### Debye temperature and elastic constant C44 of crystals that contain chlorine: calculated values

Scope: 10 crystals that contain chlorine. Quantities: Debye temperature and elastic constant C44. Method: PET-OMAD-S, run in UPET 0.3.1.

```
crystal                     elastic Debye temperature (K)  C44 (GPa)
AgCl (rock salt)                                      145        4.7
CaCl2 (fluorite)                                      278        7.1
NaAgCl2 (P3m1)                                        211       15.0
Ba3In2Cl2O5 (I4/mmm)                                  291       24.0
Ca2NCl (R-3m)                                         468       36.9
MgCdAsCl (P-6m2)                                      224       15.8
Cs2InTlCl6 (P4/mmm)                                   153        4.9
KCdCl3 (cubic perovskite)                             231        9.6
CsCl (CsCl type)                                      163        8.7
CsPbCl3 (cubic perovskite)                            156        4.6
```

Of all entries, Ca2NCl has the highest elastic constant C44 (36.9 GPa). The lowest belongs to CsPbCl3 (4.6 GPa). The elastic constant C44 and the Debye temperature tend to rise together. Where the elastic constant C44 is higher, the Debye temperature is mostly higher.

NaAgCl2 departs from the tendency relative to CaCl2: a higher elastic constant C44 (15.0 GPa against 7.1 GPa) with a lower Debye temperature (211 K against 278 K). For the 3 crystals that contain caesium, the mean elastic constant C44 is 6.1 GPa, compared with 16.2 GPa for the others.